**Effective electron mass and minimum direct gap of crystals that contain hafnium**

The table listed the effective electron mass and minimum direct gap of 8 crystals that contain hafnium, calculated with r2SCAN+rVV10 in VASP. Structural relaxation had been carried out earlier with a different method, r2SCAN. The mean atomic mass came from the formula alone and needed no calculation.

<table>
<tr><th>crystal</th><th>electron mass (mₑ)</th><th>mean atomic mass (u)</th><th>minimum direct gap (eV)</th></tr>
<tr><td>HfGeTe4 (Cmc2_1)</td><td>0.355</td><td>126.92</td><td>0.68</td></tr>
<tr><td>HfTiGe2O6 (P4/mmm)</td><td>0.274</td><td>46.76</td><td>1.99</td></tr>
<tr><td>Hf3Ge3N8 (P-6)</td><td>0.324</td><td>61.82</td><td>2.01</td></tr>
<tr><td>ZrHfGeO6 (P3m1)</td><td>1.241</td><td>48.70</td><td>2.72</td></tr>
<tr><td>SrCaZrHfO6 (F-43m)</td><td>0.513</td><td>49.34</td><td>4.05</td></tr>
<tr><td>KHf2AsO6 (Amm2)</td><td>1.243</td><td>56.70</td><td>4.16</td></tr>
<tr><td>HfO2 (P2_1/c)</td><td>1.365</td><td>70.16</td><td>4.65</td></tr>
<tr><td>BaCaHf2O6 (I-42m)</td><td>0.826</td><td>63.04</td><td>4.68</td></tr>
</table>

Of the crystals listed, HfO2 had the largest effective electron mass, 1.365 mₑ, and HfTiGe2O6 had the smallest effective electron mass, 0.274 mₑ. Crystals with a larger effective electron mass tended to have a larger minimum direct gap as well. An exception was KHf2AsO6: its effective electron mass of 1.243 mₑ was larger than the 0.826 mₑ of BaCaHf2O6, yet its minimum direct gap, 4.16 eV, was smaller than that of BaCaHf2O6, 4.68 eV. The 4 crystals that contain germanium had a mean effective electron mass of 0.548 mₑ, the others a mean of 0.987 mₑ.